# Crystals of space group R3 that contain tin: band gaps

The table lists band gaps for 10 crystals of space group R3 that contain tin, calculated at the LDA level with GPAW 26.7.0. The underlying crystal structures were obtained by relaxation with PBE. The mean atomic mass requires no calculation beyond the formula. These calculations leave open whether all crystals can be made, and some are known only on paper.

```
crystal	mean atomic mass (u)	band gap (eV)
Si7Sn	39.41	0.000
Ge3Sn3As8	83.81	0.000
MgZnSn2O6	42.31	1.734
MgGeSn2O6	43.03	1.869
Li2MoSnO6	32.45	2.056
Mg2GeSnO6	33.59	2.263
HfZn2SnO6	52.40	2.415
MgZnSiSnO6	33.25	2.587
CsKSnH6O6	26.18	3.191
Mg2SiSnO6	29.14	3.307
```

Where the mean atomic mass is higher, the band gap is usually smaller. HfZn2SnO6 and Si7Sn run against this trend. The mean atomic mass of HfZn2SnO6 is higher (52.40 u against 39.41 u), but its band gap is larger (2.415 eV against 0.000 eV).